Table of mean nearest-neighbour distance and longitudinal speed of sound for crystals that contain silicon

Below are the mean nearest-neighbour distance and longitudinal speed of sound for 9 crystals that contain silicon. All values were calculated with PBEsol using the unnamed code.

```
crystal          mean nearest-neighbour distance (Å)  longitudinal speed of sound (km/s)
TiSiO4 (F-43m)                                  1.65                                8.95
Si3Sn3N8 (Imm2)                                 1.90                                7.99
Si4SnC5 (P3m1)                                  1.90                                9.70
Si2GeSn3N8 (Cm)                                 1.92                                7.65
NbSiC2 (R3m)                                    1.95                                7.86
SiGe2Sn3N8 (Cm)                                 1.96                                7.38
TiSi2 (Fddd)                                    2.52                                8.67
TiTaSi4 (F222)                                  2.53                                7.20
TaSi2 (Fddd)                                    2.54                                6.15
```

Si4SnC5 has the highest longitudinal speed of sound in the table, 9.70 km/s, and TaSi2 the lowest, 6.15 km/s. In most cases, a crystal with a higher longitudinal speed of sound has a smaller mean nearest-neighbour distance. Compare TiSi2 with Si2GeSn3N8. The longitudinal speed of sound of TiSi2 is higher (8.67 km/s against 7.65 km/s), while its mean nearest-neighbour distance is larger (2.52 Å against 1.92 Å).